The following values of lattice parameter a and formation energy were calculated for 10 crystals of space group P-43m that contain selenium with PET-OMAD-S, using UPET.

```
crystal      a (Å)  formation energy (eV/atom)
Be4Te3Se    5.4967                      -0.438
Mg4Te3Se    6.3090                      -0.913
Hg4Te3Se    6.4261                      -0.144
Cs3KNa4Se4  7.6218                      -0.937
Zn4Te3Se    5.9670                      -0.456
MgZn3Se4    5.7115                      -0.796
ZnCd3Se4    5.9701                      -0.585
MgBe3Se4    5.3424                      -0.845
Na7LiSe4    6.6960                      -1.048
Cd4Te3Se    6.3937                      -0.416
```

The formation energy varies without clear dependence on the lattice parameter a in this table. Mg4Te3Se and Cd4Te3Se match closely in lattice parameter a (6.3090 Å, 6.3937 Å) but not in formation energy (-0.913 eV/atom, -0.416 eV/atom). Down one group of the periodic table, the series Zn4Te3Se 5.9670 Å, Cd4Te3Se 6.3937 Å, Hg4Te3Se 6.4261 Å shows a lattice parameter a that rises step by step.